# The Poisson's ratio, mean nearest-neighbour distance and density of crystals of space group R-3

Here we have 14 crystals of space group R-3. For each one the table gives the Poisson's ratio, mean nearest-neighbour distance and density. These are calculated values, from MACE-MPA-0 runs in MACE 0.3.16.

\begin{tabular}{lrrr}
\hline
crystal & Poisson's ratio & mean nearest-neighbour distance (Å) & density (g/cm³) \\
\hline
La2TiSnO6 & 0.3868 & 2.116 & 6.08 \\
ZrCdO3 & 0.3678 & 2.116 & 6.02 \\
TaNbCu2O6 & 0.3533 & 2.015 & 7.19 \\
LaScB2O6 & 0.3366 & 1.569 & 4.16 \\
Hg2GePbO6 & 0.3215 & 2.038 & 9.95 \\
W6Mo & 0.3194 & 2.745 & 17.82 \\
Sc2AlBiO6 & 0.3008 & 2.021 & 5.54 \\
SiPbB2O6 & 0.3006 & 1.547 & 5.52 \\
Ge & 0.2945 & 2.505 & 5.58 \\
PdPt3Sb8 & 0.2934 & 2.713 & 9.81 \\
MgHfO3 & 0.2807 & 2.051 & 7.05 \\
Bi2TeO6 & 0.2541 & 2.049 & 7.20 \\
LaYAl2O6 & 0.2467 & 2.006 & 5.81 \\
Sc2TeO6 & 0.1628 & 1.957 & 3.82 \\
\hline
\end{tabular}

- For La2TiSnO6 the Poisson's ratio is 0.3868. No crystal in the table goes above that. For Sc2TeO6 it is 0.1628, and none goes below.
- In this table, knowing the density of a crystal tells you little about its Poisson's ratio. The two are not clearly linked.
- A similar density does not mean a similar Poisson's ratio. TaNbCu2O6 and Bi2TeO6 show this. The density is 7.19 g/cm³ against 7.20 g/cm³, but the Poisson's ratio is 0.3533 against 0.2541.

Some of these crystals exist only on paper. Calculations like these do not settle whether they can be made.